Crystals that contain germanium: minimum direct gaps

Values of minimum direct gaps for 11 crystals that contain germanium are given below. They were calculated with VASP 6.6.1 at the HSEsol level. Before these calculations, all structures had been relaxed with PBEsol. The atomic mass column is taken from the formula. It was not calculated.

| crystal | structure | minimum direct gap (eV) | mean atomic mass (u) |
|---|---|---|---|
| Ge2SnSe3 | Cm | 0.41 | 83.5 |
| Si5GeSnC5 | Cm | 0.43 | 32.7 |
| CuAgGeS3 | Cm | 0.58 | 56.7 |
| TiGeO4 | P2_1/c | 3.10 | 30.7 |
| TiGeO4 | P-42_1m | 3.13 | 30.7 |
| In2SiGeO7 | Cm | 4.29 | 40.2 |
| LiGe2N3 | Cmc2_1 | 4.30 | 32.4 |
| Ge2N2O | Cmc2_1 | 4.48 | 37.9 |
| HfGeO4 | P2/c | 5.28 | 52.5 |
| La2SiGeO7 | Cm | 6.03 | 44.6 |
| Y2SiGeO7 | Cm | 6.20 | 35.5 |

Knowing the minimum direct gap of a crystal here says little about its mean atomic mass. The 7 crystals that contain oxygen have a mean minimum direct gap of 4.64 eV. The others have a mean of 1.43 eV. Not all of these crystals are known to be makeable. The calculations do not settle this, and some exist only on paper.